We report the density of states near the Fermi level, distance to the site's neighbours, change in volume per atom and substitution energy of 18 bismuth-doped crystals. Every value results from a calculation with PBEsol in VASP.

| crystal | crystal structure | defect | DOS within 0.4 eV of the Fermi level (states/eV per atom) | mean distance to neighbours (Å) | change in volume (%) | substitution energy (eV) |
|---|---|---|---|---|---|---|
| Mg3Cu2As2Te | P4/mmm | Bi-doped, cell of 32 atoms | 0.343 | 2.8160 | 0.6 | 1.421 |
| AuSb2 | Pa-3 | Bi-doped, cell of 24 atoms | 0.407 | 2.8762 | 0.7 | 0.119 |
| SrAg4Sb2 | R-3m | Bi-doped, cell of 28 atoms | 0.179 | 3.1026 | 0.6 | 0.388 |
| VO2 | P4_2/mnm | Bi-doped, cell of 24 atoms | 0.443 | 2.2285 | 7.0 | 4.745 |
| Hg2TeS | R3m | Bi-doped, cell of 28 atoms | 0.174 | 2.7938 | 0.2 | 1.071 |
| ZnAu2SnTe4 | I-42m | Bi-doped, cell of 32 atoms | 0.288 | 2.9882 | 0.9 | 0.557 |
| Cu2Sb | P4/nmm | Bi-doped, cell of 24 atoms | 0.285 | 2.8090 | 1.1 | 0.370 |
| ZrC | rock salt | Bi-doped, cell of 32 atoms | 0.242 | 2.4473 | 1.8 | 7.469 |
| MnCuSb | I-4m2 | Bi-doped, cell of 24 atoms | 0.407 | 2.6479 | 1.1 | 0.622 |
| Si5C3 | Pm | Bi-doped, cell of 32 atoms | 0.189 | 2.2512 | 2.2 | 3.609 |
| HfTi3C3N | R3m | Bi-doped, cell of 32 atoms | 0.186 | 2.3685 | 2.6 | 8.099 |
| GeSn2Te4 | P-1 | Bi-doped, cell of 35 atoms | 0.377 | 3.1146 | 0.8 | 0.141 |
| HfSnTe2S2 | Imma | Bi-doped, cell of 24 atoms | 0.228 | 2.7855 | 11.9 | 0.826 |
| TiMoN2 | P-6m2 | Bi-doped, cell of 36 atoms | 0.434 | 2.3647 | 3.8 | 7.214 |
| Nb2AsC | P6_3/mmc | Bi-doped, cell of 32 atoms | 0.374 | 2.8000 | 1.9 | 2.297 |
| Ta3WN4 | P-6m2 | Bi-doped, cell of 32 atoms | 0.259 | 2.4294 | 2.9 | 6.589 |
| Ta2WMo2C5 | P3m1 | Bi-doped, cell of 40 atoms | 0.402 | 2.4148 | 2.3 | 7.246 |
| Nb2VCN2 | P-6m2 | Bi-doped, cell of 24 atoms | 0.471 | 2.3555 | 5.9 | 7.079 |

With 8.099 eV, Bi-doped HfTi3C3N reaches the highest substitution energy of the set. Bi-doped AuSb2 marks the other end with 0.119 eV. A larger distance to the site's neighbours mostly goes with a lower substitution energy in this set. The trend does not hold for Bi-doped ZrC and Bi-doped Si5C3. Although the distance to the site's neighbours of Bi-doped ZrC is larger (2.4473 Å against 2.2512 Å), its substitution energy is higher (7.469 eV against 3.609 eV). All defects are neutral, and their energies refer to atoms exchanged with the pure elements.